### Mean nearest-neighbour distance and lattice parameter c of crystals of space group C222_1 that contain carbon

The calculations used PBE in GPAW 26.7.0 and cover 7 crystals of space group C222_1 that contain carbon. For each, the table gives the mean nearest-neighbour distance and lattice parameter c.

```
crystal    mean nearest-neighbour distance (Å)  c (Å)
Si2C                                     1.941   5.73
GePb3C2                                  2.410   5.72
SiCO4                                    1.434   6.31
Si3GeSnC5                                1.944   4.56
Si3GeC2                                  2.007   4.79
GeSn3C2                                  2.297   5.46
SnPb3C2                                  2.453   5.87
```

We find no clear link between the lattice parameter c and the mean nearest-neighbour distance in this set. A similar lattice parameter c does not guarantee a similar mean nearest-neighbour distance. Si2C and GePb3C2 have a lattice parameter c of 5.73 Å and 5.72 Å but a mean nearest-neighbour distance of 1.941 Å and 2.410 Å. Across the table, the mean nearest-neighbour distance spans from 1.434 Å for SiCO4 up to 2.453 Å for SnPb3C2.